For 10 crystals that contain carbon I ran r2SCAN calculations in VASP. The table shows the resulting mean nearest-neighbour distance and density. The average atomic mass is fixed by the formula, so it doesn't depend on the calculations.

| crystal | mean nearest-neighbour distance (Å) | mean atomic mass (u) | density (g/cm³) |
|---|---|---|---|
| RbC8 (Fddd) | 1.6211 | 20.2 | 2.5 |
| Ti6C5 (C2/m) | 2.0861 | 31.6 | 4.7 |
| Si3Ge4Sn3C2 (Pmm2) | 2.3072 | 62.9 | 5.2 |
| SiSnC2 (P-4m2) | 1.9859 | 42.7 | 5.5 |
| Zr6CN3 (R3) | 2.2744 | 60.1 | 6.8 |
| Ti2W2SiC3 (P-3m1) | 2.1947 | 65.9 | 9.5 |
| Zr3Hf2CN4 (R-3m) | 2.2851 | 69.9 | 9.6 |
| Ta2Nb4C3 (P-3m1) | 2.2003 | 85.5 | 10.0 |
| YRe2SiC (Cmcm) | 2.2025 | 100.3 | 10.7 |
| Ta3Nb3CN2 (P3) | 2.1644 | 95.7 | 11.7 |

I see a tendency for a higher density to come with a higher mean atomic mass, with a few entries that don't follow it. One case that doesn't fit is SiSnC2 compared with Si3Ge4Sn3C2. The density of SiSnC2 is 5.5 g/cm³ and that of Si3Ge4Sn3C2 is 5.2 g/cm³, but the mean atomic mass of SiSnC2 (42.7 u) is lower than the 62.9 u of Si3Ge4Sn3C2. Si3Ge4Sn3C2 has heavier atoms than SiSnC2, yet it is less dense. The reason is that each atom in Si3Ge4Sn3C2 occupies 20.0 Å³, while in SiSnC2 it occupies 13.0 Å³. The density ranges from 2.5 g/cm³ for RbC8 up to 11.7 g/cm³ for Ta3Nb3CN2.